Table of densities of states near the Fermi level for crystals that contain tellurium

The following table holds results for 13 crystals that contain tellurium, namely their densities of states near the Fermi level. These were computed with rVV10 in VASP. Before these calculations, the structures had been relaxed with a different method, PBE+D3(BJ). No calculation is involved in the mean atomic mass, which is obtained from the formula.

\begin{tabular}{lrr}
\hline
crystal & mean atomic mass (u) & DOS within 0.2 eV of the Fermi level (states/eV per atom) \\
\hline
HfTaTe2S2 (P2/m) & 113.1 & 0.485 \\
HfTaTe2Se2 (Pm) & 128.8 & 0.455 \\
ZrWTe2Se2 (P2/m) & 114.7 & 0.559 \\
HfTeS (P3m1) & 112.7 & 0.225 \\
ScVTe2Se2 (P-6m2) & 84.8 & 0.649 \\
ZrHfTe2Se2 (C2/m) & 113.8 & 0.195 \\
VSnTe4 (P3m1) & 113.3 & 0.760 \\
ZrSnTe2Se2 (P2/m) & 103.8 & 0.389 \\
LaVTe2Se2 (P-6m2) & 100.5 & 0.545 \\
ReTeSe (P-6m2) & 130.9 & 0.858 \\
GeSnTe2S2 (Pm) & 85.1 & 0.370 \\
VMoTe2S2 (P3m1) & 77.7 & 0.294 \\
ZrPtTe2Se2 (P2/m) & 116.6 & 0.322 \\
\hline
\end{tabular}

The values in the table do not show any clear tendency linking the mean atomic mass with the density of states near the Fermi level. For HfTeS the mean atomic mass is 112.7 u, and for VSnTe4 it is 113.3 u, which is almost the same. The density of states near the Fermi level, on the other hand, is 0.225 states/eV per atom for HfTeS and 0.760 states/eV per atom for VSnTe4.